### Calculated density of states near the Fermi level and work function of films that contain nickel

Listed below are the density of states near the Fermi level and work function of 8 films that contain nickel, as calculated using BLYP and the SIESTA code. Structural relaxation had been carried out beforehand using PBE.

| crystal | crystal structure | film | DOS within 0.2 eV of the Fermi level (states/eV per atom) | work function (eV) |
|---|---|---|---|---|
| NiRu(101) | P4/mmm | 4.2 Å | 1.428 | 4.5 |
| Co2NiSi6(100) | Immm | 5.7 Å | 0.499 | 4.4 |
| FeCoNi(001) | – | 12 Å, Fe at the surface | 0.913 | 4.4 |
| Ni2PtRu(100) | – | 9 Å, Ru at the surface | 1.695 | 4.6 |
| TiNiSiGe(100) | Pmn2_1 | 7.7 Å | 0.564 | 3.8 |
| Al3NiCuIr(110) | P4mm | 6.3 Å | 0.540 | 4.2 |
| Ni2CuPt(100) | – | 9 Å, Cu at the surface | 1.308 | 4.3 |
| FeNi3(111) | Cu3Au type | 4.1 Å | 1.183 | 4.5 |

The work function ranges from 3.8 eV for TiNiSiGe(100) to 4.6 eV for Ni2PtRu(100). The data suggest that the work function is generally larger in crystals whose density of states near the Fermi level is higher. Not all crystals follow this pattern. The density of states near the Fermi level is higher for TiNiSiGe(100) (0.564 states/eV per atom) than for Co2NiSi6(100) (0.499 states/eV per atom), whereas the work function of TiNiSiGe(100) (3.8 eV) is smaller than that of Co2NiSi6(100) (4.4 eV).